We calculated the Debye temperature and bulk modulus of 10 crystals that contain indium with PBE. The calculations were run in the unnamed plane-wave code, and the results are collected in the table below. The mean atomic mass listed here follows from the formula alone and is not an output of the calculations.

<table>
<tr><th>crystal</th><th>mean atomic mass (u)</th><th>elastic Debye temperature (K)</th><th>bulk modulus (GPa)</th></tr>
<tr><td>Sc3InO6 (R3)</td><td>34.57</td><td>573</td><td>167.8</td></tr>
<tr><td>Sc4InN5 (I4/mmm)</td><td>36.47</td><td>739</td><td>189.0</td></tr>
<tr><td>In2SiGeO7 (Imma)</td><td>40.21</td><td>544</td><td>206.0</td></tr>
<tr><td>InAlN2 (P4/nmm)</td><td>42.45</td><td>577</td><td>177.5</td></tr>
<tr><td>Li2In (Cmcm)</td><td>42.90</td><td>272</td><td>28.8</td></tr>
<tr><td>In4AsPO10 (P1)</td><td>45.32</td><td>375</td><td>76.9</td></tr>
<tr><td>ScInN2 (Fd-3m)</td><td>46.95</td><td>569</td><td>179.2</td></tr>
<tr><td>In2CN (R-3m)</td><td>63.91</td><td>421</td><td>137.5</td></tr>
<tr><td>ScInTeS2 (Imm2)</td><td>70.30</td><td>122</td><td>12.4</td></tr>
<tr><td>In6AsP5 (C222)</td><td>76.56</td><td>280</td><td>57.5</td></tr>
</table>

The highest Debye temperature in the table belongs to Sc4InN5 (739 K). The lowest Debye temperature belongs to ScInTeS2 (122 K). The bulk modulus and the Debye temperature tend to go together here. Where the bulk modulus is higher, the Debye temperature is mostly higher as well. Compare In2SiGeO7 with InAlN2: the bulk modulus of In2SiGeO7 is higher (206.0 GPa against 177.5 GPa), while its Debye temperature is lower (544 K against 577 K). This runs against the tendency. For the 4 crystals that contain nitrogen, the mean Debye temperature comes to 576 K. The remaining crystals give a mean of 361 K.

The calculations say nothing about whether each of these crystals can actually be made, and some of them exist only on paper.